### Results for crystals of space group R3m, density and product of resistivity and mean free path

For 13 crystals of space group R3m, I calculated density and product of resistivity and mean free path with PBEsol in VASP, and the table collects them. The column for mean atomic mass doesn't depend on the calculations at all, only on the formula.

```
crystal   density (g/cm³)  mean atomic mass (u)  resistivity × mean free path (×10⁻¹⁶ Ω m²)
Cu2AgPt              13.0                 107.5                                       8.644
RuWN                 14.4                  99.6                                      12.503
HfTaN2               11.7                  96.9                                      11.287
ZrHfCN               10.2                  73.9                                      10.426
TiMoGe                7.4                  72.1                                      21.912
Al2CuAg2              7.2                  66.7                                      10.385
ZrNbMoC2              7.8                  60.8                                      17.645
HfSiCN                9.7                  58.1                                      11.226
AlCoCu2               7.5                  53.3                                       9.544
ZrNbCN                7.6                  52.5                                       9.285
Al2CoNi               5.7                  42.9                                       8.999
Ti2Al2Cu              4.6                  42.6                                      15.432
TiAl2Cu               4.6                  41.3                                      15.544
```

There's no obvious connection between density and product of resistivity and mean free path in these numbers. Similar density doesn't guarantee similar product of resistivity and mean free path. For TiMoGe and AlCoCu2, the density is 7.4 g/cm³ and 7.5 g/cm³, while the product of resistivity and mean free path is 21.912 ×10⁻¹⁶ Ω m² and 9.544 ×10⁻¹⁶ Ω m².